For each of 10 point defects in crystals that contain tellurium, the table gives the maximum shift of a host atom and defect formation energy as calculated with PET-OMat-S in UPET 0.3.1.

```
crystal      crystal structure                                      defect  max. shift of a host atom (Å)  defect formation energy (eV)
Mg4Te3Se                    Cm                Se vacancy, cell of 31 atoms                           0.72                           4.1
Cd6Te2SeS3                P3m1   S vacancy (site 3 of 3), cell of 35 atoms                           0.80                           2.4
Zn3CdTe4                  P3m1  Zn vacancy (site 2 of 3), cell of 31 atoms                           0.18                           2.0
Pb2TeS                    R-3m                Te vacancy, cell of 27 atoms                           0.26                           1.9
CrGeTe3                      –  Te-on-Cr antisite, sheet, cell of 30 atoms                           0.25                           1.1
Ge6TeSe5                    Cm           He interstitial, cell of 37 atoms                           0.34                           0.9
CdSnTeSe                   R3m                Sn vacancy, cell of 27 atoms                           0.30                           0.7
Mg2Zn2HgTe5                R3m           Mg interstitial, cell of 31 atoms                           1.92                           0.5
Pb4Te2SeS                 Pmm2          S-on-Se antisite, cell of 32 atoms                           0.08                           0.1
SnTe                 rock salt           Li interstitial, cell of 33 atoms                           0.27                          -0.6
```

There is no evident connection here between defect formation energy and maximum shift of a host atom. The maximum shift of a host atom ranges from 0.08 Å for the S-on-Se antisite in Pb4Te2SeS to 1.92 Å for the Mg interstitial in Mg2Zn2HgTe5.

Defect energies refer to neutral defects, with atoms exchanged with the pure elements.